Calculated refractive index, density and maximum zone-centre phonon frequency without LO shift for crystals that contain nitrogen

The refractive index, density and maximum zone-centre phonon frequency without LO shift given here for 9 crystals that contain nitrogen were obtained by calculation, using PBEsol as implemented in VASP.

<table>
<tr><th>crystal</th><th>long-wavelength refractive index</th><th>density (g/cm³)</th><th>max. phonon at Γ, no LO shift (cm⁻¹)</th></tr>
<tr><td>Li4BN2Cl (P4/mmm)</td><td>1.6</td><td>1.2</td><td>1660.77</td></tr>
<tr><td>P3N5 (Imm2)</td><td>2.3</td><td>3.6</td><td>1164.50</td></tr>
<tr><td>ScAlB2N4 (P3m1)</td><td>2.5</td><td>3.5</td><td>1144.99</td></tr>
<tr><td>AlGaB2N4 (P-42m)</td><td>2.3</td><td>4.4</td><td>938.51</td></tr>
<tr><td>AlCdNO (Pmc2_1)</td><td>2.3</td><td>5.5</td><td>738.91</td></tr>
<tr><td>AlGa2N3 (Cmc2_1)</td><td>2.3</td><td>5.2</td><td>704.34</td></tr>
<tr><td>Hf2SN2 (Immm)</td><td>2.8</td><td>8.6</td><td>678.42</td></tr>
<tr><td>Sc2AlInN4 (R3m)</td><td>3.0</td><td>5.5</td><td>673.14</td></tr>
<tr><td>YScInN3 (C2/m)</td><td>3.1</td><td>6.3</td><td>558.98</td></tr>
</table>

There is a tendency, with some exceptions, for the refractive index to be lower in crystals where the maximum zone-centre phonon frequency without LO shift is higher. Not every pair follows the trend. ScAlB2N4, whose maximum zone-centre phonon frequency without LO shift is higher than that of AlGa2N3 (1144.99 cm⁻¹ versus 704.34 cm⁻¹), has a refractive index of 2.5, which is higher than the 2.3 found for AlGa2N3.